### Point defects in crystals that contain carbon: density of states near the Fermi level, change in volume per atom and distance to the site's neighbours

The following table gives density of states near the Fermi level, change in volume per atom and distance to the site's neighbours for each of 10 point defects in crystals that contain carbon, as calculated at the LDA level in VASP.

| crystal | crystal structure | defect | DOS within 0.4 eV of the Fermi level (states/eV per atom) | change in volume (%) | mean distance to neighbours (Å) |
|---|---|---|---|---|---|
| Al3InC3 | P-6m2 | 8.33% N | 0.223 | -1.2 | 2.04 |
| NbSiC2 | P6_3mc | Ta-doped, cell of 32 atoms | 0.390 | 0.0 | 2.06 |
| Ti3Mo3C2N4 | P3m1 | 25% O | 0.474 | -0.3 | 2.15 |
| TaVC2 | R-3m | W-doped, cell of 28 atoms | 0.429 | -0.5 | 2.16 |
| TaNbC2 | R-3m | Hf-doped, cell of 28 atoms | 0.319 | 0.6 | 2.24 |
| Hf8C5 | R-3m | 12.5% Zr | 0.427 | 0.6 | 2.27 |
| HfNbCN | R3m | O-doped, cell of 28 atoms | 0.318 | 0.3 | 2.31 |
| NbCrAlC | P6_3mc | Cl-doped, cell of 32 atoms | 0.606 | 2.7 | 2.32 |
| HfMoCN | P3m1 | 11.1% Sn | 0.430 | 2.0 | 2.33 |
| Si3Ge2C | I-4m2 | 10% Sb | 0.167 | 1.7 | 2.50 |

The change in volume per atom and the distance to the site's neighbours tend to rise together: a larger change in volume per atom usually comes with a larger distance to the site's neighbours. Not every pair follows the rule. For Ta-doped NbSiC2 the change in volume per atom is 0.0 % and for W-doped TaVC2 it is -0.5 %, yet the distance to the site's neighbours of Ta-doped NbSiC2 (2.06 Å) is smaller than that of W-doped TaVC2 (2.16 Å). The same kind of deviation is seen between Cl-doped NbCrAlC and Si3Ge2C with 10% Sb. The change in volume per atom of Cl-doped NbCrAlC is larger than that of Si3Ge2C with 10% Sb (2.7 % and 1.7 %), and yet the distance to the site's neighbours of Cl-doped NbCrAlC is smaller, at 2.32 Å against 2.50 Å. Of all entries, Al3InC3 with 8.33% N shows the smallest change in volume per atom, -1.2 %, and Cl-doped NbCrAlC the largest, 2.7 %.